### Substitution energy, change in volume per atom, maximum atomic spin moment and distance to the site's neighbours of indium-doped crystals

This table gathers calculated values of the substitution energy, change in volume per atom, maximum atomic spin moment and distance to the site's neighbours for 6 indium-doped crystals. All of them come from PBE calculations run in VASP 6.6.1.

| crystal | crystal structure | defect | substitution energy (eV) | change in volume (%) | max. spin moment of an atom (μB) | mean distance to neighbours (Å) |
|---|---|---|---|---|---|---|
| NiO | rock salt | In-doped, cell of 32 atoms | -1.3 | 3.7 | 1.549 | 2.183 |
| NiAg | R-3m | In-doped, cell of 32 atoms | -0.7 | 0.5 | 0.085 | 2.741 |
| ZnSnO3 | R-3 | In-doped, cell of 40 atoms | 2.0 | 0.1 | 0.076 | 2.204 |
| Mg2GeSnO6 | R3 | In-doped, cell of 40 atoms | 2.1 | 0.5 | 0.136 | 2.198 |
| MgZnSn2O6 | R3 | In-doped, cell of 40 atoms | 2.1 | 0.2 | 0.071 | 2.207 |
| SiGeN2O | P2_1 | In-doped, cell of 30 atoms | 2.8 | 3.5 | 0.175 | 2.083 |

In general, a larger maximum atomic spin moment goes along with a smaller distance to the site's neighbours in these crystals, with some exceptions. Not every pair fits the tendency. The maximum atomic spin moment of In-doped NiO (1.549 μB) is larger than that of In-doped SiGeN2O (0.175 μB), but the distance to the site's neighbours of In-doped NiO, 2.183 Å, is larger than the 2.083 Å found for In-doped SiGeN2O. Among all entries, In-doped NiAg shows the largest distance to the site's neighbours and In-doped SiGeN2O the smallest distance to the site's neighbours, with values of 2.741 Å and 2.083 Å respectively.

Here the defects carry no charge, and their energies are stated relative to exchanging atoms with the pure elements.